**Mean nearest-neighbour distance, formation energy and net spin moment per atom of crystals that contain copper**

We used VASP 6.6.1 with r2SCAN to calculate the mean nearest-neighbour distance, formation energy and net spin moment per atom of 9 crystals that contain copper. The table shows the values.

```
crystal       structure  mean nearest-neighbour distance (Å)  formation energy (eV/atom)  net moment per atom (μB)
Ta2CuO6            Cmmm                               1.9510                       −2.53                     0.111
ZnCuO2            I-42d                               1.9614                       −1.06                     0.250
ZnCuO2           P4/mmm                               2.1167                       −1.08                     0.250
CuF              I4/mmm                               2.1520                       −1.04                     0.039
CrCuS2              R3m                               2.2813                       −0.77                     0.750
Ti2Cr2CuAgS8       Imm2                               2.3584                       −1.10                     0.428
Al2Co3Ni2Cu3         Pm                               2.4570                        0.05                     0.663
NiCu9             P-6m2                               2.5088                        0.01                     0.026
Rb2ZnCuCl6        P-3m1                               2.6501                       −1.52                     0.100
```

No clear relation between the net spin moment per atom and the formation energy is apparent in these data.